## Crystals that contain sodium compared by volume per atom and effective electron mass

Calculated values only: volume per atom and effective electron mass of 10 crystals that contain sodium, obtained with VASP 6.6.1 at the PBE+D3(BJ) level. The column for mean atomic mass is taken from the formula of each crystal.

| crystal | structure | mean atomic mass (u) | volume per atom (Å³) | electron mass (mₑ) |
|---|---|---|---|---|
| Cs2Na2Br2O | I4/mmm | 69.7 | 36.098 | 0.396 |
| Rb2Na2Br2O | I4/mmm | 56.1 | 31.433 | 0.378 |
| Na3HI2 | P4/mmm | 54.0 | 30.816 | 0.632 |
| K2NaCl3 | I4/mmm | 34.6 | 27.949 | 0.442 |
| K2Na2Br2O | I4/mmm | 42.9 | 27.624 | 0.370 |
| Cs2NaAlCl6 | Fm-3m | 52.8 | 27.001 | 0.438 |
| NaAuICl | Pmm2 | 95.6 | 26.538 | 0.237 |
| RbNaBr2O8 | R3m | 33.0 | 21.045 | 0.711 |
| NaNbSb2O6 | P4mm | 45.5 | 14.407 | 0.577 |
| NaBH8O7 | P-1 | 9.1 | 8.349 | 2.529 |

Of all entries, NaBH8O7 has the largest effective electron mass (2.529 mₑ) and NaAuICl the smallest (0.237 mₑ). In general, the effective electron mass falls as the mean atomic mass rises, with a few departures. Compare Na3HI2 with K2Na2Br2O. The mean atomic mass of Na3HI2 is 54.0 u, that of K2Na2Br2O 42.9 u, and yet the effective electron mass of Na3HI2 (0.632 mₑ) is larger than that of K2Na2Br2O (0.370 mₑ). Series with one element replaced by the next heavier one in its group: K2Na2Br2O 0.370 mₑ, Rb2Na2Br2O 0.378 mₑ, Cs2Na2Br2O 0.396 mₑ. The effective electron mass increases at each step.